What follows are calculated mean nearest-neighbour distance, layer spacing and interlayer binding energy for 6 sheets that contain sulfur. I did the calculations in SIESTA at the LDA level.

| crystal | form | mean nearest-neighbour distance (Å) | layer spacing (Å) | binding energy of the two layers (J/m²) |
|---|---|---|---|---|
| SnBiSbS4 | parallel, S over Sb | 2.76 | 12.52 | 0.2377 |
| NbS2 | turned 180°, S over S | 2.45 | 6.34 | 0.2230 |
| TaS2 | parallel, S over S | 2.44 | 6.38 | 0.1832 |
| WTeS | turned 180°, S over Te | 2.51 | 7.07 | 0.1778 |
| MoTeS | parallel, Te over S | 2.51 | 7.10 | 0.1757 |
| MoS2 | turned 180°, S over S | 2.39 | 6.67 | 0.1324 |

The mean nearest-neighbour distance ranges from 2.39 Å for MoS2 up to 2.76 Å for SnBiSbS4. I see a general trend: a larger mean nearest-neighbour distance usually comes with a larger layer spacing. Compare NbS2 with MoS2. The mean nearest-neighbour distance of NbS2 is 2.45 Å, that of MoS2 2.39 Å, but the layer spacing of NbS2, 6.34 Å, is smaller than that of MoS2, 6.67 Å.